**Calculated band gaps for crystals of space group C222_1**

GPAW 26.7.0 was used to calculate band gaps at the HSE06@PBE level for 18 crystals of space group C222_1, and the table reports the values obtained. Structures used in these calculations had been relaxed with PBEsol. The column for mean atomic mass is derived from the composition alone.

```
crystal,mean atomic mass (u),band gap (eV)
CO2,14.67,9.316
SiO2,20.03,7.414
GaPO4,27.45,6.509
NaLiAl2O4,18.49,5.832
GeO2,34.88,5.333
Na2ZnSiO4,25.43,5.034
SnSiO4,35.13,4.859
NaLiAl2S4,26.52,4.596
GeSnF4,44.56,4.515
MgZnCdS3,49.71,3.153
Li2HgGeO4,43.89,3.004
NaLiGa2Se4,60.66,2.821
NaLiIn2Se4,71.93,2.326
Al3AsP2,36.30,2.184
Ga2InP3,57.86,2.104
AlGaInAs3,72.72,1.282
AlGa2Sb3,88.62,1.145
Si3GeC2,30.15,0.971
```

The largest value of band gap is found for CO2, the smallest for Si3GeC2. The two values are 9.316 eV and 0.971 eV. Crystals with a higher mean atomic mass mostly have a smaller band gap. The tendency does not hold for MgZnCdS3 compared with Si3GeC2. Although the mean atomic mass of MgZnCdS3 is higher (49.71 u against 30.15 u), its band gap, 3.153 eV, is larger than the 0.971 eV of Si3GeC2. Series with one element varied down a group: CO2 9.316 eV, SiO2 7.414 eV, GeO2 5.333 eV. The band gap decreases at each step.